Crystals of two elements and their computed Fermi velocity and volume per atom

Here is what I got for 8 crystals of two elements. The table lists their Fermi velocity and volume per atom, all calculated with PBEsol in VASP 6.6.1.

| crystal | mean Fermi velocity (×10⁵ m/s) | volume per atom (Å³) |
|---|---|---|
| GaBi (NiAs type) | 9.887 | 25.7 |
| NiSb (rock salt) | 8.927 | 17.4 |
| LaS (rock salt) | 7.216 | 24.4 |
| MgBi (NiAs type) | 7.165 | 27.5 |
| IrMo (WC type) | 5.861 | 14.6 |
| RuRe (P-3m1) | 5.729 | 14.0 |
| VPt (CsCl type) | 3.054 | 14.6 |
| MoO3 (ReO3 type) | 1.992 | 13.6 |

Crystals with a larger volume per atom mostly have a higher Fermi velocity as well, though not in every case. One case that doesn't fit is MgBi compared with NiSb. The volume per atom of MgBi is 27.5 Å³ and that of NiSb is 17.4 Å³, but the Fermi velocity of MgBi (7.165 ×10⁵ m/s) is lower than the 8.927 ×10⁵ m/s of NiSb. The volume per atom ranges from 13.6 Å³ for MoO3 up to 27.5 Å³ for MgBi.